**Results for films that contain bismuth: ionisation energy and band gap**

The following table covers 10 films that contain bismuth. It shows their calculated ionisation energy and band gap, obtained with PBE in GPAW. The crystal structures were relaxed beforehand with PBEsol, a different method from the one used for these values.

```
crystal            crystal structure                     film  ionisation energy (eV)  band gap (eV)
AlGaBi2(11-20)                  P3m1                   11.2 Å                    4.35          0.456
In5Bi2Sb3(110)                     –  12 Å, Bi at the surface                    4.15          0.506
Ga2InBiSb2(11-20)               P3m1                    8.9 Å                    4.22          0.533
BiSbSe3(010)                      Cc                   14.9 Å                    4.53          0.651
Bi3SbTe3Se3(010)                  Cm                    4.2 Å                    4.54          1.333
Bi2SeO2(101)                  I4/mmm                    3.7 Å                    4.77          1.612
Bi3SbTe3S3(010)                   Cm                    4.2 Å                    4.82          1.702
Na2BiSbS4(11-20)                   –   8 Å, Sb at the surface                    4.78          1.727
BiSI(010)                       Pnma                    4.2 Å                    6.11          2.372
BaLaHfBiO6(001)                    –   9 Å, Bi at the surface                    5.24          2.809
```

Most crystals with a larger band gap also have a higher ionisation energy. This is a tendency, not a strict rule. In5Bi2Sb3(110) and AlGaBi2(11-20) go against this tendency. In5Bi2Sb3(110) has the larger band gap of the two (0.506 eV and 0.456 eV), but its ionisation energy of 4.15 eV is lower than that of AlGaBi2(11-20), which is 4.35 eV. The band gap is largest for BaLaHfBiO6(001) (2.809 eV) and smallest for AlGaBi2(11-20) (0.456 eV).